**Volume per atom and electronic permittivity of crystals of space group P4mm**

We have now calculated the volume per atom and electronic permittivity for 10 crystals of space group P4mm, using PBEsol in VASP 6.6.1, and the results are collected in the table.

| crystal | volume per atom (Å³) | electronic relative permittivity |
|---|---|---|
| WSO6 | 11.966 | 5.36 |
| CaTi2PbO6 | 12.032 | 6.42 |
| BaSrTi2O6 | 12.294 | 6.33 |
| SrCaTiSnO6 | 12.534 | 4.96 |
| K2TaNbO6 | 12.736 | 5.74 |
| ZrTiSn2O6 | 13.375 | 6.99 |
| MoTeO6 | 13.663 | 5.77 |
| SnPbO3 | 13.746 | 5.92 |
| CaZrO3 | 14.030 | 4.33 |
| Ba2TiPbO6 | 14.357 | 5.81 |

At the top end of the electronic permittivity column is ZrTiSn2O6 (6.99), and at the bottom end is CaZrO3 (4.33). As far as this table goes, the volume per atom and the electronic permittivity look unrelated. The mean electronic permittivity is 5.24 among the 3 crystals that contain calcium and 5.99 among those that don't.